Density of states near the Fermi level and change in volume per atom of point defects in crystals that contain platinum

This table collects density of states near the Fermi level and change in volume per atom for 8 point defects in crystals that contain platinum, each calculated with r2SCAN in VASP 6.6.1.

| crystal | crystal structure | defect | DOS within 0.4 eV of the Fermi level (states/eV per atom) | change in volume (%) |
|---|---|---|---|---|
| MnPt3 | Cu3Au type | 11.1% Co | 0.682 | -0.24 |
| Pt7Sb | Fm-3m | 25% In | 0.951 | -0.24 |
| Co3Cu3Pt2 | P-4m2 | 25% Ag | 0.771 | 0.29 |
| Al7Pt3WMo | P312 | 11.1% Ga | 0.440 | 0.59 |
| Pt4Si3Ge | P2_1/m | 6.25% Ag | 0.264 | 0.75 |
| Al6Ni2CuPt | P3m1 | Sn-doped, cell of 30 atoms | 0.199 | 1.71 |
| Pt8Si5Ge3 | Cm | 20% As | 0.287 | 2.18 |
| Pd4Pt2Si3 | Amm2 | 16.7% Sb | 0.198 | 5.06 |

As a rule, the entries with a larger change in volume per atom are those with a lower density of states near the Fermi level. Compare Co3Cu3Pt2 with 25% Ag with MnPt3 with 11.1% Co. Co3Cu3Pt2 with 25% Ag has the larger change in volume per atom, 0.29 % against -0.24 %, and still its density of states near the Fermi level of 0.771 states/eV per atom is higher than the 0.682 states/eV per atom of MnPt3 with 11.1% Co. For the 3 entries that contain silicon, the mean change in volume per atom comes to 2.66 %, while the rest come to 0.42 %.